Maximum gap near the Fermi level and defect formation energy of point defects in crystals that contain silicon

The table below holds the maximum gap near the Fermi level and defect formation energy for 17 point defects in crystals that contain silicon. All values are computed with PBEsol in the unnamed code.

\begin{tabular}{lrrrr}
\hline
crystal & crystal structure & defect & max. gap near the Fermi level (eV) & defect formation energy (eV) \\
\hline
GaCuSiSe4 & I-4 & Cu vacancy, cell of 34 atoms & 1.6 & 0.9 \\
Si2C3 & R3m & C vacancy (site 3 of 6), cell of 39 atoms & 0.6 & 1.5 \\
ZnCdSi2O6 & R3 & Si interstitial, cell of 41 atoms & 1.3 & 5.9 \\
ZrHf2Si3N8 & P1 & Si-on-Hf antisite (site 1 of 2), cell of 28 atoms & 2.3 & 2.3 \\
ScGaSiGeO7 & P1 & O vacancy (site 5 of 7), cell of 32 atoms & 3.4 & 3.7 \\
Si4SnC5 & Cm & Si vacancy (site 4 of 4), cell of 29 atoms & 0.6 & 8.2 \\
HfSi4C5 & I-4 & C vacancy (next to 4 Si), cell of 39 atoms & 1.0 & 3.5 \\
Si3N4 & I-43d & N vacancy, cell of 27 atoms & 1.9 & 5.4 \\
SiC & P6\_3mc & Si vacancy (site 2 of 2), cell of 31 atoms & 0.7 & 6.7 \\
Sc2TiSiO7 & Cm & Cu interstitial, cell of 34 atoms & 2.2 & 3.3 \\
YTaSi2O8 & I-4m2 & Ta-on-Si antisite (site 2 of 2), cell of 36 atoms & 3.3 & 2.7 \\
Ca3SiO5 & R3m & O vacancy (site 5 of 9), cell of 26 atoms & 2.6 & 5.8 \\
SiGe3Sn2N8 & R3m & H interstitial, cell of 29 atoms & 1.4 & 1.2 \\
HfSiC2 & Cmc2\_1 & O interstitial, +1.5\% biaxial strain in the (10-10) plane, cell of 33 atoms & 0.9 & -2.1 \\
SiGe4SnN8 & I-4 & N vacancy (next to 2 Ge and 1 Si), cell of 27 atoms & 0.9 & 3.1 \\
SnSiO4 & Pc & O interstitial, cell of 25 atoms & 2.0 & 1.2 \\
YScSiO5 & C2 & O vacancy (site 9 of 10), cell of 31 atoms & 2.6 & 5.8 \\
\hline
\end{tabular}

I could not find a clear link between the maximum gap near the Fermi level and the defect formation energy in these data. Averaged over the 5 crystals that contain carbon, the maximum gap near the Fermi level is 0.8 eV. For the rest it is 2.1 eV.

For the defects, the charge is zero and the reference for exchanged atoms is the pure elements.